CP2K calculations with PBE gave the mean nearest-neighbour distance, ionisation energy and surface energy of the 10 films that contain gallium tabulated below.

\begin{tabular}{lrrrrr}
\hline
crystal & crystal structure & film & mean nearest-neighbour distance (Å) & ionisation energy (eV) & surface energy (J/m²) \\
\hline
ScGaO3(100) & C2/m & 6.3 Å & 1.906 & 6.75 & 0.50 \\
GaN(10-10) & wurtzite & 11.2 Å & 1.918 & 5.70 & 1.56 \\
NbGaO4(100) & Cmmm & 9.8 Å & 1.921 & 6.86 & 1.81 \\
ScAlGaN3(010) & Imm2 & 4.4 Å & 2.084 & 4.48 & 0.90 \\
Ga2AsP(11-20) & R3m & 6.0 Å & 2.403 & 5.23 & 0.68 \\
GaIn2As2P(11-20) & P3m1 & 4.2 Å & 2.487 & 5.35 & 0.39 \\
Ga2SbAs(11-20) & R3m & 4.2 Å & 2.509 & 4.95 & 0.36 \\
GaInAs2(11-20) & R3m & 6.2 Å & 2.539 & 4.85 & 0.50 \\
GaInSbP(11-20) & R3m & 8.6 Å & 2.542 & 4.76 & 0.23 \\
GaInSbAs(010) & Pmm2 & 11.0 Å & 2.644 & 4.29 & 0.40 \\
\hline
\end{tabular}

The ionisation energy ranges from 4.29 eV for GaInSbAs(010) to 6.86 eV for NbGaO4(100). Where the mean nearest-neighbour distance is larger, the ionisation energy is mostly lower.

Against this, Ga2SbAs(11-20) has a larger mean nearest-neighbour distance than ScAlGaN3(010) (2.509 Å against 2.084 Å) but a higher ionisation energy (4.95 eV against 4.48 eV). With almost equal mean nearest-neighbour distance, 1.918 Å for GaN(10-10) and 1.921 Å for NbGaO4(100), the two differ clearly in ionisation energy: 5.70 eV against 6.86 eV. Averaged over the 3 crystals that contain antimony, the ionisation energy is 4.67 eV. Over the others it is 5.60 eV.